The table below collects the volume per atom and density of states near the Fermi level for 8 crystals that contain indium, computed with PBE in VASP 6.6.1. Unlike the other columns, the mean atomic mass follows from the formula alone.

```
crystal    structure  volume per atom (Å³)  DOS within 0.2 eV of the Fermi level (states/eV per atom)  mean atomic mass (u)
InB4P5            Cm                  13.9                                                       0.06                 31.29
InCuO2           R3m                  14.3                                                       0.40                 52.59
AlInSb2N4       P3m1                  16.2                                                       0.41                 55.17
In2Cd3Pt3       Pmm2                  18.9                                                       0.42                144.01
InCdAg2         Pmm2                  20.2                                                       0.27                110.74
In2PdSn         P3m1                  23.9                                                       0.51                113.69
In4Ag           Ccce                  26.2                                                       0.41                113.43
NaInS         P4/mmm                  27.9                                                       0.33                 56.62
```

Most of the time, the crystal with the higher density of states near the Fermi level is also the one with the higher mean atomic mass. Take InCuO2 and InCdAg2, though. The density of states near the Fermi level of InCuO2 is higher, 0.40 states/eV per atom to 0.27 states/eV per atom, but its mean atomic mass, at 52.59 u, is lower than the 110.74 u of InCdAg2. Nothing in the table has a density of states near the Fermi level above that of In2PdSn, 0.51 states/eV per atom, or below that of InB4P5, 0.06 states/eV per atom.